### Calculated values of density and volume per atom for crystals that contain tin

The table lists the density and volume per atom of 10 crystals that contain tin, which we calculate with TPSS in VASP.

```
crystal,structure,density (g/cm³),volume per atom (Å³)
SiSn,P6_3mc,4.43,27.524
PdSn,R-3m,9.94,18.805
NiAu2Sn,Heusler,14.08,16.849
Cu2AgPd3Sn2,Pm,10.42,15.770
Sn3N4,I-43d,6.60,14.805
Si3Sn,P3m1,3.56,23.646
SiSn,R-3m,4.41,27.647
SnSe,rock salt,5.97,27.481
Sn3SeS2,I4/mmm,5.42,25.477
GeSn,P2/c,6.80,23.370
```

Of all entries, SiSn (R-3m) shows the largest volume per atom (27.647 Å³) and Sn3N4 the smallest volume per atom (14.805 Å³). The volume per atom tends to fall as the density rises: where the density is higher, the volume per atom is mostly smaller.

The tendency does not hold for SiSn (P6_3mc) and Si3Sn. Although SiSn (P6_3mc) has the higher density of the two, 4.43 g/cm³ against 3.56 g/cm³, its volume per atom of 27.524 Å³ is larger than the 23.646 Å³ of Si3Sn. The heavier atoms of SiSn (P6_3mc) explain why it is denser than Si3Sn even with more room per atom: the mean atomic mass is 73.40 u, compared with 50.74 u. Likewise, PdSn shows the higher density (9.94 g/cm³, compared with 6.60 g/cm³ for Sn3N4), while its volume per atom is larger: 18.805 Å³ against 14.805 Å³ for Sn3N4. Although PdSn has the larger volume per atom, it is the denser of the two because its atoms are heavier on average, at 112.56 u against 58.88 u for Sn3N4. The 3 crystals that contain silicon have a mean volume per atom of 26.272 Å³, the others one of 20.365 Å³.